The table lists volume per atom, band gap and maximum zone-centre phonon frequency without LO shift for 6 crystals that contain selenium, calculated with vdW-DF3-opt2 in Quantum ESPRESSO 7.5.

```
crystal               volume per atom (Å³)  band gap (eV)  max. phonon at Γ, no LO shift (cm⁻¹)
Sn3Te2Se (P-3m1)                    30.426            0.0                                141.30
MgSc2Se4 (R-3m)                     27.337            1.4                                349.61
GaInSe3 (P6_3/mmc)                  24.977            0.0                                254.61
LiInSeS (I2_12_12_1)                24.308            1.8                                370.04
MgAl2Se4 (R-3m)                     24.175            1.0                                461.74
SiSe2 (CdI2 type)                   21.625            0.3                                455.29
```

The maximum zone-centre phonon frequency without LO shift ranges from 141.30 cm⁻¹ for Sn3Te2Se to 461.74 cm⁻¹ for MgAl2Se4. Crystals with a larger volume per atom tend to have a lower maximum zone-centre phonon frequency without LO shift. MgSc2Se4 and GaInSe3 do not follow this tendency. MgSc2Se4 has the larger volume per atom (27.337 Å³ against 24.977 Å³), but its maximum zone-centre phonon frequency without LO shift is higher (349.61 cm⁻¹ against 254.61 cm⁻¹).